Calculations with PET-OMat-S in UPET supplied the elastic constant C11, maximum zone-centre phonon frequency without LO shift and lattice parameter a shown for the 16 crystals of space group P-3m1 that contain sulfur in this table.

```
crystal    C11 (GPa)  max. phonon at Γ, no LO shift (cm⁻¹)  a (Å)
BaCa2S3           88                                289.52   4.21
Bi2SbS3          102                                209.32   4.45
MgCd2Se2S        112                                270.36   3.95
SrAg2S2           92                                243.07   4.31
Sr3SeS2           82                                247.24   4.34
Eu4HgSnS6         63                                227.78   4.19
Ti2InS3          101                                358.88   3.49
KIrS2            153                                338.64   3.72
ZnPb2SeS2         51                                230.54   4.04
LiIrS2           192                                341.22   3.64
Nb2GaAsS4        130                                423.17   3.31
Hf4BS2N          271                                597.21   3.41
Cs2BaZrS4         43                                254.92   4.14
Ba3SeS2           68                                223.41   4.62
Ti4BS2N          277                                608.22   3.23
GaAuS2            72                                227.88   3.60
```

As a rule, though with exceptions, a crystal whose maximum zone-centre phonon frequency without LO shift is higher also has a higher elastic constant C11. Not every pair follows it, however. For Cs2BaZrS4 the maximum zone-centre phonon frequency without LO shift is 254.92 cm⁻¹ and for Bi2SbS3 it is 209.32 cm⁻¹, so Cs2BaZrS4 has the higher maximum zone-centre phonon frequency without LO shift, but its elastic constant C11 of 43 GPa is lower than the 102 GPa found for Bi2SbS3. A mean elastic constant C11 of 66 GPa is found for the 3 crystals that contain barium, compared with 131 GPa for all other entries. The highest elastic constant C11 in the set belongs to Ti4BS2N (277 GPa), and the lowest belongs to Cs2BaZrS4 (43 GPa).